I used UPET 0.3.1 with PET-OMat-S+D3(BJ) to calculate the volume per atom and density of 9 crystals of three elements. The table collects the results. The mean atomic mass is listed for reference and follows from the formula alone.

```
crystal  structure  mean atomic mass (u)  volume per atom (Å³)  density (g/cm³)
Sb4Te5S         Pm                 115.7                 30.53            6.295
In4As3P      P-43m                  89.4                 27.82            5.335
In3As2P       P3m1                  87.5                 27.56            5.275
TaVO5         I4mm                  44.6                 17.42            4.248
TiSi2O6       C222                  22.2                 15.80            2.336
PbZrO3        Cmcm                  69.3                 14.18            8.114
ScGaN2         R3m                  35.7                 12.98            4.564
LiIO3         P6_3                  36.4                 12.93            4.669
Zr3SiO8       P2/m                  35.8                 11.64            5.109
```

As a rule, the density and the mean atomic mass rise together in this table, though not in every case. One deviation concerns PbZrO3 and In4As3P: with 8.114 g/cm³ against 5.335 g/cm³, PbZrO3 has the higher density, yet its mean atomic mass, 69.3 u, is lower than the 89.4 u of In4As3P. In4As3P is less dense than PbZrO3 even though its atoms are heavier. The reason is that they take up more room, with a volume per atom of 27.82 Å³ against 14.18 Å³.